# Worked example: defect formation energy and maximum shift of a host atom of point defects in crystals that contain iridium

For this exercise, 16 point defects in crystals that contain iridium were calculated with PET-MAD-S 1.6 in UPET, and the table gives their defect formation energy and maximum shift of a host atom.

```
crystal     crystal structure                                              defect  defect formation energy (eV)  max. shift of a host atom (Å)
Nb3Ir                   Pm-3n                        Ir vacancy, cell of 31 atoms                         4.850                          0.019
IrSb3                    Im-3                        Sb vacancy, cell of 31 atoms                         3.490                          0.365
Al4CoIr                P4/mmm                        Ir vacancy, cell of 23 atoms                         3.210                          0.093
ScIrAs                  P-62m                   Ir interstitial, cell of 28 atoms                         3.015                          0.842
Ti3Ir                   Pm-3n                        Ti vacancy, cell of 31 atoms                         2.431                          0.411
TaAl4Ir5               P4/mmm   Al-on-Ir antisite (8-fold site), cell of 40 atoms                         2.202                          0.062
PtIrSi2                    Cm          Pt vacancy (site 3 of 3), cell of 31 atoms                         2.181                          0.301
SrIrP                   P2_13                        Ir vacancy, cell of 23 atoms                         1.823                          0.199
Al2RhIr                P4/mmm                        Ir vacancy, cell of 31 atoms                         1.720                          0.091
Ti4NbIr2Re               R-3m                        Re vacancy, cell of 31 atoms                         1.664                          0.055
Ir                        fcc                        Ir vacancy, cell of 35 atoms                         1.641                          0.039
LaIr2             cubic Laves                        La vacancy, cell of 23 atoms                         1.381                          0.476
LaIr3                    R-3m  Ir-on-La antisite (16-fold site), cell of 36 atoms                         1.336                          0.490
Zr2Ir                  I4/mcm                 Zr-on-Ir antisite, cell of 24 atoms                         1.103                          0.121
BaGa6Ir                P4/mmm                 Ga-on-Ir antisite, cell of 32 atoms                         1.082                          0.116
Al4CuIr                  R-3m                    H interstitial, cell of 25 atoms                         0.321                          0.142
```

In this table, the maximum shift of a host atom and the defect formation energy show no clear relation.

These are neutral defects. Their energies are for exchange of atoms with the pure elements.